**Table of calculated volume per atom, band gap and density for crystals that contain iodine**

For 10 crystals that contain iodine, the volume per atom, band gap and density were calculated with rVV10. The calculations were performed with the unnamed plane-wave code, and the results are collected in the table. The column for the mean atomic mass contains no calculated results, since this quantity is determined by the formula.

| crystal | structure | mean atomic mass (u) | volume per atom (Å³) | band gap (eV) | density (g/cm³) |
|---|---|---|---|---|---|
| BaI2 | R-3m | 130.4 | 49.77 | 3.151 | 4.35 |
| CdI2 | R-3m | 122.1 | 36.55 | 2.025 | 5.55 |
| AsTeI | P3m1 | 109.8 | 32.87 | 0.882 | 5.55 |
| CrI3 | R-3 | 108.2 | 34.18 | 1.079 | 5.26 |
| TiFeI6 | R3 | 108.1 | 34.74 | 0.176 | 5.17 |
| GeSnI2Br2 | P2/m | 100.8 | 35.43 | 1.512 | 4.72 |
| H2C9S2I2N2 | P-1 | 26.8 | 15.73 | 1.357 | 2.83 |
| SnH9C3I | P2_1/m | 20.8 | 13.20 | 3.455 | 2.61 |
| GeH9C3I | P2_1/m | 17.5 | 12.74 | 3.841 | 2.28 |
| CuH12C4I2N20 | P4nc | 16.9 | 12.26 | 0.376 | 2.28 |

Of the crystals listed, BaI2 has the largest volume per atom (49.77 Å³) and CuH12C4I2N20 the smallest volume per atom (12.26 Å³). The mean atomic masses and volumes per atom in the table are broadly correlated: crystals with a higher mean atomic mass mostly show a larger volume per atom. This trend is not followed by AsTeI and GeSnI2Br2. For AsTeI, the mean atomic mass is 109.8 u and the volume per atom is 32.87 Å³, while for GeSnI2Br2 they are 100.8 u and 35.43 Å³. Thus the mean atomic mass of AsTeI is higher, but its volume per atom is smaller. When the crystals are divided according to whether they contain carbon, the mean volume per atom is 13.48 Å³ for the 4 that do and 37.26 Å³ for those that do not.

The calculations do not establish that each of these crystals can be made, and several are known only as hypothetical structures.